VASP was used to compute the formation energy, volume per atom, net spin moment per atom and density of states near the Fermi level of 9 crystals of space group P4mm with PBEsol. The table collects the results. Not every crystal here may be possible to make. Calculations of this kind cannot settle that, and some of these crystals exist only on paper.

```
crystal,formation energy (eV/atom),volume per atom (Å³),net moment per atom (μB),DOS within 0.2 eV of the Fermi level (states/eV per atom)
Al4CoCu2Ir,-0.4955,12.622,0.056,0.316
AlGaCoPd,-0.5999,12.789,0.118,0.460
Ba2CoNiSe4,-1.1144,23.355,0.000,0.600
TiVCd3Cu3,0.1711,15.584,0.056,0.738
MnFe2Co,0.0300,10.868,1.963,0.769
AlGaCo2Cu2Ru2,-0.0158,12.094,0.415,1.147
Fe3NiPtRu,0.0933,12.299,1.547,1.313
Co2Ni3Pt3,-0.0119,12.325,0.852,1.442
Co3Ni3Ru2,0.1449,11.085,0.612,1.585
```

Crystals with a larger net spin moment per atom mostly have a higher density of states near the Fermi level as well. The rule is not strict, though. Not every crystal fits. MnFe2Co has a larger net spin moment per atom than Co3Ni3Ru2, 1.963 μB against 0.612 μB. Yet its density of states near the Fermi level is lower, 0.769 states/eV per atom against 1.585 states/eV per atom. Co3Ni3Ru2 has the highest density of states near the Fermi level in the table, at 1.585 states/eV per atom. Al4CoCu2Ir has the lowest, at 0.316 states/eV per atom.